A table of surface energy and mean nearest-neighbour distance for films with (010) faces

Listed below are 10 films with (010) faces with their surface energy and mean nearest-neighbour distance, each worked out in the chgnet package with CHGNet 0.3.0+D3(BJ).

| crystal | crystal structure | film | surface energy (J/m²) | mean nearest-neighbour distance (Å) |
|---|---|---|---|---|
| MgZn2CdO4(010) | Amm2 | 4.0 Å | 2.2 | 1.97 |
| HfO2(010) | Pca2_1 | 10.0 Å | 1.9 | 2.06 |
| TiPtSi(010) | Pnma | 5.7 Å | 1.6 | 2.45 |
| AlGa4InN6(010) | Cm | 14.7 Å | 1.3 | 1.92 |
| GeSnO4(010) | Cmmm | 13.1 Å | 1.2 | 1.94 |
| ZrHfO4(010) | P2_1/m | 7.2 Å | 1.2 | 2.03 |
| SiGeO4(010) | Cmmm | 12.4 Å | 1.1 | 1.80 |
| Cd2SnO4(010) | Pbam | 5.0 Å | 1.0 | 2.11 |
| TaNbO5(010) | P2_1/m | 5.7 Å | 0.7 | 1.89 |
| Al2Ga2SbAsP2(010) | Cm | 10.0 Å | 0.6 | 2.38 |

We looked for a connection between the mean nearest-neighbour distance and the surface energy in these data, but there is no clear one.